### Calculated transverse speed of sound, Poisson's ratio, longitudinal speed of sound and entropy at 298 K of crystals that contain zinc

For 6 crystals that contain zinc, the transverse speed of sound, Poisson's ratio, longitudinal speed of sound and entropy at 298 K were calculated with PBE using Quantum ESPRESSO, and the results are collected in the table below.

| crystal | transverse speed of sound (km/s) | Poisson's ratio | longitudinal speed of sound (km/s) | entropy at 298 K (J/(K·mol of atoms)) |
|---|---|---|---|---|
| ZnO (rock salt) | 3.05 | 0.336 | 6.1 | 25.4 |
| ZnS (zinc blende) | 2.85 | 0.296 | 5.3 | 30.1 |
| ZnSe (zinc blende) | 2.31 | 0.294 | 4.3 | 37.2 |
| YZn (CsCl type) | 2.44 | 0.270 | 4.3 | 42.7 |
| MgZnO2 (P4/mmm) | 4.15 | 0.267 | 7.4 | 19.7 |
| KZnF3 (cubic perovskite) | 2.94 | 0.299 | 5.5 | 31.1 |

YZn tops the table for entropy at 298 K with 42.7 J/(K·mol of atoms), while MgZnO2 comes last with 19.7 J/(K·mol of atoms). Sorting the table by longitudinal speed of sound shows the entropy at 298 K generally decreasing, with some exceptions. The tendency does not hold for KZnF3 and ZnS. The longitudinal speed of sound is 5.5 km/s for KZnF3 and 5.3 km/s for ZnS, while the entropy at 298 K is 31.1 J/(K·mol of atoms) and 30.1 J/(K·mol of atoms) respectively, so the entropy at 298 K of KZnF3 is higher.